**Calculated mean nearest-neighbour distance, work function and surface energy of films that contain indium**

The following table collects calculated values of the mean nearest-neighbour distance, work function and surface energy for 10 films that contain indium. Each value was obtained with PBEsol, as implemented in GPAW 26.7.0.

```
crystal          crystal structure    film  mean nearest-neighbour distance (Å)  work function (eV)  surface energy (J/m²)
LiInAgPd(110)                F-43m   6.8 Å                               2.7032               4.255                   1.08
Na3In(100)                  I4/mmm   7.3 Å                               3.2592               2.823                   0.32
Ga4In(100)                  P4/nbm   8.6 Å                               2.6913               4.083                   0.63
In6CuAg(110)                  C2/m  11.7 Å                               2.7125               4.049                   0.45
InP(110)                 rock salt   7.7 Å                               2.6162               4.812                   0.69
InS(010)                      Pnnm   5.3 Å                               2.6337               4.548                   0.62
LuInCu2(110)               Heusler   9.1 Å                               2.7472               3.927                   1.44
InC(0001)                 P6_3/mmc   7.5 Å                               2.2127               4.515                   0.64
Ga3InC3(11-20)               P-6m2   8.6 Å                               2.0039               4.417                   1.49
InAuPdSn(11-20)               P3m1   8.4 Å                               2.6885               4.416                   0.99
```

The work function ranges from 2.823 eV for Na3In(100) to 4.812 eV for InP(110). In general, the mean nearest-neighbour distance falls as the work function rises, though not in every case. The tendency does not hold for InP(110) and Ga3InC3(11-20): InP(110) has the larger work function, 4.812 eV against 4.417 eV, but a larger mean nearest-neighbour distance, 2.6162 Å against 2.0039 Å. With work functions of 4.417 eV and 4.416 eV, Ga3InC3(11-20) and InAuPdSn(11-20) are close in work function. In mean nearest-neighbour distance they are far apart, at 2.0039 Å and 2.6885 Å.